For 11 crystals with the zinc-blende structure, the lattice parameter a and maximum zone-centre phonon frequency without LO shift were computed at the MACE-MPA-0 level with MACE 0.3.16. The results are collected in the table.

| crystal | a (Å) | max. phonon at Γ, no LO shift (cm⁻¹) |
|---|---|---|
| BAs | 4.81 | 520.6 |
| ZnO | 4.63 | 355.4 |
| WC | 4.65 | 306.4 |
| ZnS | 5.45 | 251.2 |
| GaAs | 5.74 | 247.5 |
| ZnSe | 5.75 | 191.1 |
| ZnTe | 6.21 | 166.0 |
| MoC | 4.67 | 165.4 |
| GePb | 6.36 | 150.8 |
| InBi | 6.79 | 137.5 |
| HgTe | 6.67 | 95.9 |

The highest maximum zone-centre phonon frequency without LO shift in the table is found for BAs (520.6 cm⁻¹), the lowest for HgTe (95.9 cm⁻¹). Where the maximum zone-centre phonon frequency without LO shift is higher, the lattice parameter a is, as a rule, smaller. An exception is formed by GaAs and MoC: the maximum zone-centre phonon frequency without LO shift of GaAs (247.5 cm⁻¹) is higher than that of MoC (165.4 cm⁻¹), yet its lattice parameter a (5.74 Å) is larger than that of MoC (4.67 Å). In the series ZnO 355.4 cm⁻¹, ZnS 251.2 cm⁻¹, ZnSe 191.1 cm⁻¹, ZnTe 166.0 cm⁻¹, a single element is replaced by the next one down its group, and the maximum zone-centre phonon frequency without LO shift falls at each step. A close match in the maximum zone-centre phonon frequency without LO shift is found between ZnTe and MoC (166.0 cm⁻¹ and 165.4 cm⁻¹). Their lattice parameters a, 6.21 Å and 4.67 Å, are clearly apart.